### Notes on band gap and effective electron mass in crystals that contain tellurium

Table of band gap and effective electron mass, calculated with r2SCAN in VASP, covering 6 crystals that contain tellurium. Before these runs the structures were relaxed with a different method, rev-vdW-DF2. Unlike the other columns, the mean atomic mass follows from the formula alone.

| crystal | structure | band gap (eV) | mean atomic mass (u) | electron mass (mₑ) |
|---|---|---|---|---|
| SnPb2TeSe2 | P3m1 | 0.46 | 136.4 | 0.137 |
| Ge8Te3Se4S | Pm | 0.53 | 82.0 | 0.271 |
| Pb4TeSe2S | Pm | 0.60 | 143.3 | 0.371 |
| Ge4TeSe2S | Pm | 0.75 | 76.0 | 0.239 |
| W2TeSe3 | P3m1 | 0.97 | 122.0 | 0.491 |
| TlAgTeO3 | Iba2 | 2.38 | 81.3 | 0.572 |

- On the whole, crystals with a larger effective electron mass also have a larger band gap, though not without exception.
- Against the trend, Ge8Te3Se4S has a band gap of 0.53 eV, smaller than the 0.75 eV of Ge4TeSe2S, even though its effective electron mass of 0.271 mₑ is larger than the 0.239 mₑ of Ge4TeSe2S.
- The 3 crystals that contain sulfur have a mean band gap of 0.63 eV, the others one of 1.27 eV.
- The largest band gap in the table is that of TlAgTeO3 (2.38 eV), the smallest that of SnPb2TeSe2 (0.46 eV).